The table lists 14 single layers. For each, it gives the electron affinity, ionisation energy and band gap. All values were calculated with PBE+SOC in VASP. A separate method was used for the structures. They were relaxed with PBEsol first.

| crystal | electron affinity (eV) | ionisation energy (eV) | band gap (eV) |
|---|---|---|---|
| GeSe | 3.328 | 4.178 | 0.8 |
| GeS | 3.185 | 4.460 | 1.3 |
| SnC | 3.357 | 4.500 | 1.1 |
| GeSnC2 | 2.948 | 4.637 | 1.7 |
| GeC | 2.684 | 4.823 | 2.1 |
| InTe | 3.711 | 5.270 | 1.6 |
| SiS2 | 3.800 | 5.511 | 1.7 |
| GeS2 | 4.073 | 5.593 | 1.5 |
| CdBi2Se4 | 5.106 | 5.662 | 0.6 |
| PbBi2Se4 | 5.305 | 5.840 | 0.5 |
| InSe | 4.232 | 5.951 | 1.7 |
| SrBi2Se4 | 5.210 | 6.032 | 0.8 |
| SnS2 | 4.446 | 6.043 | 1.6 |
| InS | 4.374 | 6.395 | 2.0 |

The top value of the ionisation energy belongs to InS: 6.395 eV. The bottom value belongs to GeSe: 4.178 eV. A larger electron affinity mostly goes with a higher ionisation energy. The link is not strict. Not every pair fits. PbBi2Se4 has the larger electron affinity, 5.305 eV compared with 4.374 eV for InS. Its ionisation energy, 5.840 eV, is lower than the 6.395 eV of InS. Group the crystals by whether they contain germanium. The 5 that do average 4.738 eV in ionisation energy. The others average 5.689 eV.